Tabulated mean nearest-neighbour distance, electron affinity and surface energy for films with (100) faces that contain selenium

Collected below are the mean nearest-neighbour distance, electron affinity and surface energy of 10 films with (100) faces that contain selenium, obtained from r2SCAN calculations carried out with VASP.

```json
[
  {"crystal": "Hg3Te2Se(100)", "crystal structure": "I-4m2", "film": "4.5 Å", "mean nearest-neighbour distance (Å)": 2.691, "electron affinity (eV)": 4.034, "surface energy (J/m²)": 0.129},
  {"crystal": "Cd2TeSe(100)", "crystal structure": "Pmn2_1", "film": "4.4 Å", "mean nearest-neighbour distance (Å)": 2.633, "electron affinity (eV)": 3.377, "surface energy (J/m²)": 0.239},
  {"crystal": "Pb2SeS(100)", "crystal structure": "P4/nmm", "film": "8.6 Å", "mean nearest-neighbour distance (Å)": 2.796, "electron affinity (eV)": 3.267, "surface energy (J/m²)": 0.267},
  {"crystal": "Cd5Te4Se(100)", "crystal structure": "I-4m2", "film": "9.1 Å", "mean nearest-neighbour distance (Å)": 2.742, "electron affinity (eV)": 3.869, "surface energy (J/m²)": 0.275},
  {"crystal": "Cd2SeS(100)", "crystal structure": "Pmn2_1", "film": "4.3 Å", "mean nearest-neighbour distance (Å)": 2.500, "electron affinity (eV)": 3.715, "surface energy (J/m²)": 0.342},
  {"crystal": "ZnCd2SeS2(100)", "crystal structure": "I-4m2", "film": "8.1 Å", "mean nearest-neighbour distance (Å)": 2.425, "electron affinity (eV)": 4.026, "surface energy (J/m²)": 0.410},
  {"crystal": "Zn3TeSeS(100)", "crystal structure": "Imm2", "film": "6.1 Å", "mean nearest-neighbour distance (Å)": 2.390, "electron affinity (eV)": 3.529, "surface energy (J/m²)": 0.411},
  {"crystal": "MgZn3CdSe5(100)", "crystal structure": "Imm2", "film": "8.2 Å", "mean nearest-neighbour distance (Å)": 2.446, "electron affinity (eV)": 3.744, "surface energy (J/m²)": 0.415},
  {"crystal": "ThSeO(100)", "crystal structure": "P4/nmm", "film": "4.0 Å", "mean nearest-neighbour distance (Å)": 2.536, "electron affinity (eV)": 3.101, "surface energy (J/m²)": 0.596},
  {"crystal": "CdCu2GeSe4(100)", "crystal structure": "I-42m", "film": "14.3 Å", "mean nearest-neighbour distance (Å)": 2.387, "electron affinity (eV)": 4.989, "surface energy (J/m²)": 0.704}
]
```

The largest mean nearest-neighbour distance in the table, 2.796 Å, belongs to Pb2SeS(100), whereas CdCu2GeSe4(100) has the smallest, 2.387 Å. Broadly speaking, mean nearest-neighbour distance and surface energy move in opposite directions: the crystals whose mean nearest-neighbour distance is larger mostly show a lower surface energy. A comparison of ThSeO(100) with ZnCd2SeS2(100) runs the other way. With 2.536 Å against 2.425 Å, the mean nearest-neighbour distance of ThSeO(100) is larger, while its surface energy, 0.596 J/m² against 0.410 J/m², is higher. In the case of Pb2SeS(100) and Hg3Te2Se(100), the trend fails as well. With 2.796 Å, the mean nearest-neighbour distance of Pb2SeS(100) is larger than that of Hg3Te2Se(100) (2.691 Å), whereas the surface energy of Pb2SeS(100), at 0.267 J/m², is higher than the 0.129 J/m² of Hg3Te2Se(100). A close match in mean nearest-neighbour distance does not guarantee a similar surface energy. For Zn3TeSeS(100) and CdCu2GeSe4(100), the mean nearest-neighbour distance is 2.390 Å and 2.387 Å, whereas the surface energy is 0.411 J/m² and 0.704 J/m².